Summary of mean nearest-neighbour distance and net spin moment per atom for crystals that contain cobalt

The table lists the mean nearest-neighbour distance and net spin moment per atom of 11 crystals that contain cobalt, calculated with WC in Quantum ESPRESSO.

| crystal | mean nearest-neighbour distance (Å) | net moment per atom (μB) |
|---|---|---|
| ZrCo2Sn (Heusler) | 2.6893 | 0.497 |
| AlCoAgIr (F-43m) | 2.6155 | 0.310 |
| CoPt (CsCl type) | 2.5762 | 1.163 |
| CoNiPtRu (Pmmm) | 2.5655 | 0.731 |
| CoNiPdRu (Pmmm) | 2.5535 | 0.919 |
| AlCoNiIr (F-43m) | 2.5067 | 0.540 |
| MnCoNiRu (Pmmm) | 2.5067 | 0.602 |
| Co3Tc (Cu3Au type) | 2.4942 | 0.306 |
| MnCoRuSi (F-43m) | 2.4851 | 1.001 |
| FeCo (CsCl type) | 2.4292 | 2.253 |
| Al3Co4Ge (Pmmm) | 2.4272 | 0.170 |

We saw no clear link between the net spin moment per atom and the mean nearest-neighbour distance of these crystals. Of all entries, the mean nearest-neighbour distance was largest for ZrCo2Sn (2.6893 Å) and smallest for Al3Co4Ge (2.4272 Å).